This memo collects calculated density and lattice parameter a for 8 crystals with the half-Heusler structure that contain antimony. The calculations were run with r2SCAN in the unnamed plane-wave code.

| crystal | density (g/cm³) | a (Å) |
|---|---|---|
| ZnNiSb | 8.0 | 5.88 |
| NbFeSb | 8.6 | 5.92 |
| ScNiSb | 6.7 | 6.08 |
| MnRhSb | 8.2 | 6.10 |
| ErNiSb | 9.3 | 6.28 |
| DyNiSb | 9.0 | 6.32 |
| LiAuSb | 8.3 | 6.38 |
| GdPtSb | 10.8 | 6.63 |

In most cases, a higher density goes together with a larger lattice parameter a. Compare NbFeSb and MnRhSb: the density is higher for NbFeSb (8.6 g/cm³ as opposed to 8.2 g/cm³), yet the lattice parameter a of NbFeSb is smaller, at 5.92 Å against 6.10 Å. The highest density in the table belongs to GdPtSb (10.8 g/cm³), and the lowest belongs to ScNiSb (6.7 g/cm³).